Listed here are 18 films with (110) faces with their surface energy, band gap and electron affinity. The values were calculated with PBEsol, using GPAW 26.7.0.

```
crystal       crystal structure    film  surface energy (J/m²)  band gap (eV)  electron affinity (eV)
HfC(110)            zinc blende  10.6 Å                  2.136            0.2                    3.05
MgSiAs2(110)              I-42d   6.3 Å                  0.722            0.4                    4.72
NaAgO(110)         half-Heusler   5.9 Å                  0.304            0.4                    3.38
BC2N(110)                P222_1   7.7 Å                  3.285            0.6                    4.69
MgSiP2(110)               I-42d  16.2 Å                  0.882            1.1                    4.34
SnS2(110)                 I-42d   9.7 Å                  0.597            1.5                    4.98
TiO2(110)              I4_1/amd   4.0 Å                  1.595            1.9                    4.16
Ti2N2O(110)              Cmc2_1  20.5 Å                  1.209            2.1                    2.57
Mg3ZnO4(110)             P4/mmm   4.2 Å                  0.932            2.3                    2.57
BN(110)             zinc blende   5.1 Å                  3.064            2.5                    4.06
MgSiN2(110)               I-42d  11.4 Å                  2.199            2.7                    2.64
MgSe(110)           zinc blende   4.2 Å                  0.437            3.1                    3.37
RbBr(110)             CsCl type   8.6 Å                  0.170            3.6                    1.58
H4BrN(110)                P-43m  14.0 Å                  0.191            3.8                    1.79
CsF(110)              rock salt   8.4 Å                  0.251            4.4                    0.75
CsCl(110)             CsCl type  17.3 Å                  0.167            4.5                    0.94
NaCl(110)             rock salt   4.0 Å                  0.306            4.6                    1.94
KF(110)               rock salt  11.3 Å                  0.422            4.8                    0.83
```

- No crystal in the table exceeds the electron affinity of SnS2(110), which is 4.98 eV, and none falls below that of CsF(110), which is 0.75 eV.
- Crystals with a larger band gap tend to have a smaller electron affinity, although the relation is not strict.
- The tendency does not hold for SnS2(110) and HfC(110). With a band gap of 1.5 eV, SnS2(110) exceeds HfC(110) (0.2 eV), while its electron affinity of 4.98 eV is larger than the 3.05 eV of HfC(110).